The table below lists the density of states near the Fermi level, substitution energy, change in volume per atom and distance to the site's neighbours of 18 selenium-doped crystals, calculated with PBEsol in the unnamed code.

```
crystal,crystal structure,defect,DOS within 0.4 eV of the Fermi level (states/eV per atom),substitution energy (eV),change in volume (%),mean distance to neighbours (Å)
Ta2F,Fmmm,"Se-doped, cell of 36 atoms",0.7,2.4,1.68,2.375
NbAsP,C2/m,"Se-doped, cell of 36 atoms",0.2,0.1,0.82,2.396
Cu2GeS3,Imm2,"Se-doped, cell of 30 atoms",0.1,0.4,1.14,2.370
Ta2W2CN3,P3m1,"Se-doped, cell of 32 atoms",0.3,4.8,3.98,2.378
In2FeS4,spinel,"Se-doped, cell of 28 atoms",0.4,0.3,0.96,2.386
CaCuO2,P4/mmm,"Se-doped, cell of 32 atoms",0.2,4.2,6.52,2.182
Ti6CN5,C2/m,"Se-doped, cell of 24 atoms",0.4,4.8,6.35,2.373
GaTe,rock salt,"Se-doped, cell of 32 atoms",0.4,-0.2,-1.09,2.802
Nb4O5,P4_2/nmc,"Se-doped, cell of 36 atoms",0.3,5.5,3.38,2.414
CdSnSb2,R3m,"Se-doped, cell of 28 atoms",0.3,-0.1,-0.62,2.834
PdTe2,CdI2 type,"Se-doped, cell of 54 atoms",0.5,0.1,-0.52,2.590
La2CuO4,I4/mmm,"Se-doped, cell of 35 atoms",0.3,5.5,3.83,2.729
HfP,P6_3/mmc,"Se-doped, cell of 32 atoms",0.3,1.0,0.73,2.637
Zr2S,CdI2 type,"Se-doped, cell of 27 atoms",0.6,1.2,0.97,2.605
FeP,Pnma,"Se-doped, +4.5% biaxial strain in the (001) plane, cell of 32 atoms",0.6,1.2,0.47,2.368
Nb4As3P,Cm,"Se-doped, cell of 48 atoms",0.3,0.6,0.43,2.590
Bi2TeO2,I4/mmm,"Se-doped, cell of 25 atoms",0.1,-0.3,-1.54,3.681
CaCdBiF,P4/nmm,"Se-doped, cell of 32 atoms",0.1,-1.2,0.99,2.983
```

The substitution energy and the change in volume per atom tend to rise together: where the substitution energy is higher, the change in volume per atom is usually larger too. Compare Se-doped Nb4As3P and Se-doped CaCdBiF: the substitution energy is 0.6 eV for Se-doped Nb4As3P and −1.2 eV for Se-doped CaCdBiF, so Se-doped Nb4As3P has the higher substitution energy. Its change in volume per atom, however, is smaller: 0.43 % against 0.99 %.

All defects are taken as neutral. Their energies are given for exchange of atoms with the pure elements.